**Calculated lattice parameter a, density and formation energy for crystals of space group Pmmm that contain nitrogen**

For 16 crystals of space group Pmmm that contain nitrogen, the lattice parameter a, density and formation energy were calculated with MACE-MPA-0 in MACE. The results are listed in the table below.

| crystal | a (Å) | density (g/cm³) | formation energy (eV/atom) |
|---|---|---|---|
| Y2InN3 | 3.4359 | 6.5 | -1.0548 |
| Hf2TiNbN4 | 3.1281 | 10.4 | -1.5886 |
| Nb7MoN8 | 3.1913 | 8.1 | -0.8225 |
| TaNb3N4 | 3.0797 | 9.6 | -0.9371 |
| AlIn3N4 | 3.2020 | 7.5 | -0.0155 |
| Hf4CN3 | 3.2265 | 13.5 | -1.6723 |
| Hf3TiN4 | 3.1733 | 11.8 | -1.8017 |
| ZrTi3N4 | 3.0800 | 5.8 | -1.7181 |
| Sc3InN4 | 3.2322 | 5.4 | -1.3876 |
| Hf3NbN4 | 3.1827 | 12.3 | -1.6225 |
| YAl2GaN4 | 3.0805 | 5.3 | -0.8413 |
| Ta8C3N5 | 3.1603 | 14.6 | -0.8373 |
| ZrHfNb2N4 | 3.1912 | 9.2 | -1.3715 |
| Sc2InN3 | 3.2386 | 5.7 | -1.1950 |
| Cr4CN3 | 2.8729 | 6.5 | -0.3150 |
| Ti2CN | 3.0398 | 5.1 | -1.3570 |

Sorted by lattice parameter a, the crystals show no systematic order in density. Y2InN3 has the largest lattice parameter a in the table (3.4359 Å). The smallest lattice parameter a is found for Cr4CN3 (2.8729 Å). Of the crystals in the table, 4 contain indium. Their mean lattice parameter a is 3.2772 Å, against 3.1172 Å for the remaining crystals.